**Crystals that contain hydrogen: minimum direct gaps**

The table lists the minimum direct gaps of 10 crystals that contain hydrogen, as calculated with LDA in Quantum ESPRESSO. The geometries were taken from an earlier relaxation with PBE. No calculation is involved in the mean atomic mass, which is given by the formula of each crystal.

```
crystal           minimum direct gap (eV)  mean atomic mass (u)
Na3AsH6O7 (R3)                        3.9                  15.4
Na3PH6O7 (R3)                         4.5                  12.8
Na2SbH2Cl (Pm)                        0.7                  34.2
CaHI (P6_3/mmc)                       3.1                  56.0
CaHCl (P6_3/mmc)                      3.4                  25.5
CaHBr (P6_3/mmc)                      3.2                  40.3
Na3NbH6O7 (R3)                        4.6                  16.5
CdHClO (P6_3mc)                       2.2                  41.2
SrH2 (fluorite)                       2.5                  29.9
TaNbH2O6 (R3)                         2.9                  37.2
```

Among the crystals listed, Na3NbH6O7 has the largest minimum direct gap, at 4.6 eV, and Na2SbH2Cl the smallest, at 0.7 eV. A higher mean atomic mass is in general accompanied by a smaller minimum direct gap. An exception is formed by CaHI and Na2SbH2Cl: CaHI has the higher mean atomic mass (56.0 u against 34.2 u), yet its minimum direct gap is larger (3.1 eV against 0.7 eV). A further exception is formed by CaHBr and SrH2: CaHBr has the higher mean atomic mass of the two (40.3 u against 29.9 u), yet its minimum direct gap is larger than that of SrH2 (3.2 eV against 2.5 eV). For the 3 crystals that contain chlorine, the mean minimum direct gap amounts to 2.1 eV. For all others it is 3.5 eV. A steady fall of the minimum direct gap is found along the series CaHCl 3.4 eV, CaHBr 3.2 eV, CaHI 3.1 eV, where only one element changes down a group.